Formation energy and mean nearest-neighbour distance of crystals of space group Pmm2

What follows are the calculated formation energy and mean nearest-neighbour distance of 7 crystals of space group Pmm2. The method was PET-OMat-S, and the program was UPET 0.3.1.

| crystal | formation energy (eV/atom) | mean nearest-neighbour distance (Å) |
|---|---|---|
| Ag12Sn3Sb | -0.0151 | 2.98 |
| KLuTeSe | -1.2934 | 2.88 |
| Ti2TaPt3Rh6 | -0.7297 | 2.72 |
| Mn2Ni3Pd2Pt | -0.1999 | 2.60 |
| LiScTeS | -1.3230 | 2.52 |
| CoNi2Pd | 0.0667 | 2.51 |
| Co5Ni3Si2Ge2 | -0.2908 | 2.33 |

The formation energy is highest for CoNi2Pd (0.0667 eV/atom) and lowest for LiScTeS (-1.3230 eV/atom). The mean nearest-neighbour distance and the formation energy do not follow each other in any obvious way. By mean nearest-neighbour distance, LiScTeS and CoNi2Pd are close to twins, at 2.52 Å and 2.51 Å. By formation energy, they are clearly apart, at -1.3230 eV/atom and 0.0667 eV/atom. Among the crystals, 3 contain nickel. Their mean formation energy is -0.1413 eV/atom, compared with -0.8403 eV/atom for the others.